Crystals of four elements: formation energy, volume per atom and density

GPAW was used with PBEsol to calculate the formation energy, volume per atom and density of the 11 crystals of four elements tabulated below. Please note that the mean atomic mass is fixed by the formula alone and is not one of the calculated quantities.

```
crystal      structure  mean atomic mass (u)  formation energy (eV/atom)  volume per atom (Å³)  density (g/cm³)
Cs2Pb2BrCl5       Cmmm                  93.7                     -1.5317                  36.2            4.294
Re2MoTeO12        P4mm                  49.2                     -1.5049                  14.5            5.629
Ti6AlInC2         Pmma                  45.3                     -0.6342                  14.5            5.187
Zn3Cd2HgS6        P3m1                  67.8                     -0.6325                  22.0            5.125
TiPd2PtSi4          Pm                  71.0                     -0.5817                  15.0            7.879
ZrHf3Si2Ge2       Pmm2                 103.5                     -0.5623                  17.9            9.620
Ti3Al2W3C4        P3m1                  66.4                     -0.5524                  12.0            9.168
SnPbSeS          I-4m2                 109.2                     -0.4845                  26.0            6.973
NbCo6Si2Ge4      P-6m2                  61.0                     -0.4305                  12.2            8.284
AlGa2Sb2As        Imm2                  80.8                     -0.1961                  26.7            5.031
CdCu2SiTe4        Ama2                  97.2                     -0.1153                  27.3            5.920
```

Across the set, volume per atom ranges from 12.0 Å³ for Ti3Al2W3C4 to 36.2 Å³ for Cs2Pb2BrCl5. As a rule, though not without exception, a larger volume per atom is accompanied by a higher mean atomic mass in this set. The trend does not hold for Cs2Pb2BrCl5 and SnPbSeS. Although Cs2Pb2BrCl5 has the larger volume per atom of the two (36.2 Å³ versus 26.0 Å³), its mean atomic mass of 93.7 u is lower than that of SnPbSeS (109.2 u). The 3 crystals that contain titanium have a mean volume per atom of 13.8 Å³. For the remaining entries the mean is 22.9 Å³.